I calculated the density, formation energy and volume per atom of 11 crystals of space group Pmmm that contain platinum with PBEsol, using VASP, and put the results in the table below. I didn't compute the mean atomic mass. It is simply worked out from the formula.

\begin{tabular}{lrrrr}
\hline
crystal & density (g/cm³) & mean atomic mass (u) & formation energy (eV/atom) & volume per atom (Å³) \\
\hline
Hf2GaPt & 14.8 & 155.45 & -0.70 & 17.49 \\
GaPtRe2 & 18.1 & 159.31 & 0.14 & 14.60 \\
MnFe2Pd5Pt4 & 14.4 & 123.25 & -0.18 & 14.21 \\
TiCuPtRu & 12.5 & 101.89 & -0.49 & 13.56 \\
NiPtRu2 & 14.5 & 113.98 & 0.11 & 13.10 \\
Mn2Zn4FePt & 9.9 & 77.79 & -0.08 & 13.08 \\
NiCu7Ag2Pt2 & 12.0 & 92.45 & -0.01 & 12.80 \\
Fe2Ni3Pt3 & 14.4 & 109.13 & -0.17 & 12.57 \\
MnFe2Ni5Pt4 & 13.8 & 103.37 & -0.19 & 12.43 \\
Fe3Ni4Pt & 10.8 & 74.67 & -0.05 & 11.43 \\
Fe6Co5Pt & 10.0 & 68.73 & -0.02 & 11.42 \\
\hline
\end{tabular}

Hf2GaPt has the largest volume per atom in the table at 17.49 Å³, and Fe6Co5Pt has the smallest volume per atom at 11.42 Å³. The volume per atom and the mean atomic mass follow each other fairly well: a larger volume per atom mostly means a higher mean atomic mass, with some exceptions. I'd point to Mn2Zn4FePt and MnFe2Ni5Pt4 as one exception. The volume per atom is 13.08 Å³ for Mn2Zn4FePt and 12.43 Å³ for MnFe2Ni5Pt4, while the mean atomic mass is 77.79 u for Mn2Zn4FePt and 103.37 u for MnFe2Ni5Pt4, so the mean atomic mass of Mn2Zn4FePt is lower despite its larger volume per atom. I also see this with TiCuPtRu compared to Fe2Ni3Pt3. The volume per atom of TiCuPtRu is larger, 13.56 Å³ against 12.57 Å³, while its mean atomic mass is lower, 101.89 u against 109.13 u.

These results don't settle whether each crystal can be made, and some of them are purely hypothetical.